# Calculated Grüneisen parameter, elastic constant C44, longitudinal speed of sound and transverse speed of sound for crystals that contain lithium

Each row of the table is one of 9 crystals that contain lithium, and the columns give the Grüneisen parameter, elastic constant C44, longitudinal speed of sound and transverse speed of sound. These numbers were not measured but calculated, with PET-OMAD-S in UPET.

```
crystal,Grüneisen parameter at 300 K,C44 (GPa),longitudinal speed of sound (km/s),transverse speed of sound (km/s)
LiAlSi (half-Heusler),1.1,56,8.194,5.0
Li3P (P6_3/mmc),1.1,24,7.542,4.8
LiAl3 (Cu3Au type),1.2,43,7.115,4.3
NaLiS (half-Heusler),2.0,8,5.784,2.6
Li2AlRh (F-43m),1.3,58,5.456,2.9
LiZn (Fd-3m),1.5,48,4.409,2.5
LiIn2Ir (Heusler),2.0,70,3.883,1.9
LiGaSe2 (I-42d),0.7,25,3.743,2.0
Li2HgI4 (P-42m),1.3,7,1.880,1.0
```

The crystal with the highest longitudinal speed of sound is LiAlSi (8.194 km/s), and the one with the lowest longitudinal speed of sound is Li2HgI4 (1.880 km/s). As a rule, crystals with a higher longitudinal speed of sound also have a higher transverse speed of sound, though the rule does not hold in every case. One exception is given by NaLiS and Li2AlRh, with values of longitudinal speed of sound of 5.784 km/s and 5.456 km/s and values of transverse speed of sound of 2.6 km/s and 2.9 km/s. Here the crystal with the higher longitudinal speed of sound, NaLiS, has the lower transverse speed of sound.